**Work function, surface energy and mean nearest-neighbour distance for a set of films with (111) faces that contain tin: calculated values**

This section reports calculated work function, surface energy and mean nearest-neighbour distance for 6 films with (111) faces that contain tin. All values were obtained with PBE as implemented in VASP.

```json
[
  {"crystal": "La3Sn(111)", "crystal structure": "Cu3Au type", "film": "8.7 Å", "work function (eV)": 2.994, "surface energy (J/m²)": 0.76, "mean nearest-neighbour distance (Å)": 3.4167},
  {"crystal": "CeSn3(111)", "crystal structure": "Cu3Au type", "film": "8.2 Å", "work function (eV)": 3.862, "surface energy (J/m²)": 0.60, "mean nearest-neighbour distance (Å)": 3.2766},
  {"crystal": "Sn(111)", "crystal structure": "fcc", "film": "13.9 Å", "work function (eV)": 3.850, "surface energy (J/m²)": 0.28, "mean nearest-neighbour distance (Å)": 3.2750},
  {"crystal": "LaSn3(111)", "crystal structure": "Cu3Au type", "film": "5.6 Å", "work function (eV)": 3.701, "surface energy (J/m²)": 0.55, "mean nearest-neighbour distance (Å)": 3.2637},
  {"crystal": "Pd3Sn(111)", "crystal structure": "Cu3Au type", "film": "7.0 Å", "work function (eV)": 4.694, "surface energy (J/m²)": 1.10, "mean nearest-neighbour distance (Å)": 2.8184},
  {"crystal": "PtSn2(111)", "crystal structure": "fluorite", "film": "7.6 Å", "work function (eV)": 4.226, "surface energy (J/m²)": 0.48, "mean nearest-neighbour distance (Å)": 2.8089}
]
```

As a rule, the crystals whose work function is larger are those whose mean nearest-neighbour distance is smaller. The tendency is not without exceptions. Not every pair follows the trend, however. CeSn3(111) has a larger work function than LaSn3(111), with 3.862 eV compared with 3.701 eV, but its mean nearest-neighbour distance of 3.2766 Å is larger than the 3.2637 Å of LaSn3(111).